Each of the 11 films that contain silver in the table was calculated with EAM using LAMMPS 22 Jul 2025, and the columns give their mean nearest-neighbour distance and surface energy.

```
crystal	crystal structure	film	mean nearest-neighbour distance (Å)	surface energy (J/m²)
Co2Cu4Ag(100)	C2/m	15.8 Å	2.52	1.805
CoCu2Ag(11-20)	P3m1	6.5 Å	2.52	1.450
CoAg(10-10)	R-3m	6.3 Å	2.54	1.197
AgAu2Pt3(100)	C2	4.6 Å	2.63	1.343
AgW4(010)	Fmmm	4.5 Å	2.71	2.123
AgW2(010)	Fmmm	4.4 Å	2.71	1.838
Al6Ag(100)	C2/m	4.3 Å	2.71	1.139
AgAu(11-20)	WC type	8.7 Å	2.75	1.123
AgAu3(111)	Cu3Au type	9.4 Å	2.79	0.939
AlAg3(100)	I4/mmm	6.0 Å	2.83	0.991
AgPb(110)	CsCl type	10.3 Å	3.03	0.519
```

If the crystals are compared in pairs, the one with the larger mean nearest-neighbour distance mostly has the lower surface energy. AgW4(010) and CoCu2Ag(11-20) show that the rule can fail. The mean nearest-neighbour distance is larger for AgW4(010) (2.71 Å) than for CoCu2Ag(11-20) (2.52 Å), whereas the surface energy is higher for AgW4(010) (2.123 J/m²) than for CoCu2Ag(11-20) (1.450 J/m²). Another case of this kind is AgW2(010) compared with CoAg(10-10). Although the mean nearest-neighbour distance of AgW2(010) (2.71 Å) is larger than that of CoAg(10-10) (2.54 Å), the surface energy of AgW2(010) (1.838 J/m²) is higher than that of CoAg(10-10) (1.197 J/m²). Of the crystals listed, AgW4(010) has the highest surface energy, 2.123 J/m², and AgPb(110) the lowest, 0.519 J/m².